### Table: distance to the site's neighbours and change in volume per atom of point defects in crystals that contain lead

The table below gives the distance to the site's neighbours and change in volume per atom of 7 point defects in crystals that contain lead, all calculated with PET-OMAD-S in UPET.

```
crystal,crystal structure,defect,mean distance to neighbours (Å),change in volume (%)
Pb3SeS2,Cmmm,16.7% In,2.93,-2.255
NaPb3,Cu3Au type,8.33% In,3.40,-1.032
Ge2SnPb,Pmm2,25% In,2.76,-0.925
Mg2Pb,antifluorite,6.25% Al,2.84,-0.484
ScTaPb2O6,Pmm2,"Sn-doped, cell of 40 atoms",2.55,0.010
PbS2,I4/mcm,"P-doped, cell of 24 atoms",2.12,0.044
Si11Pb,P3m1,"Al-doped, cell of 48 atoms",2.42,0.592
```

Of all the crystals here, NaPb3 with 8.33% In has the largest distance to the site's neighbours (3.40 Å) and P-doped PbS2 the smallest (2.12 Å). In most cases a larger change in volume per atom goes with a smaller distance to the site's neighbours, although there are exceptions. Take NaPb3 with 8.33% In and Pb3SeS2 with 16.7% In, which do not fit: the change in volume per atom of NaPb3 with 8.33% In is larger (−1.032 %, against −2.255 % for Pb3SeS2 with 16.7% In), whilst its distance to the site's neighbours is larger (3.40 Å, against 2.93 Å).